Table of maximum zone-centre phonon frequency without LO shift and density for crystals of space group P4/mmm

This table covers 13 crystals of space group P4/mmm. For each of them it gives the maximum zone-centre phonon frequency without LO shift and density. The values come from MACE-MPA-0 calculations run in MACE.

```
crystal	max. phonon at Γ, no LO shift (cm⁻¹)	density (g/cm³)
Mg5ZnSe6	271.33	4.441
BaSc2SnO6	667.20	5.188
BaSrO2	260.92	5.378
Sr2TiRuO6	631.94	5.606
Ti2NbPbO6	764.76	6.811
La2TiPbO6	665.45	7.084
Ga2Cu	198.18	7.121
Ti4Ni3Ir	284.80	8.265
NbPb2BiO6	689.99	8.608
LaLuN2	361.61	8.753
BaHf3O6	722.23	8.931
Mn3Zn4W	249.12	9.039
Lu8Te3SO8	501.51	9.427
```

The density and the maximum zone-centre phonon frequency without LO shift show no clear relation in this table. Compare NbPb2BiO6 with LaLuN2. Their densities nearly match, 8.608 g/cm³ against 8.753 g/cm³. Their maximum zone-centre phonon frequencies without LO shift, 689.99 cm⁻¹ and 361.61 cm⁻¹, are clearly apart. These calculations do not show whether every crystal here can be made. Some of them exist only on paper.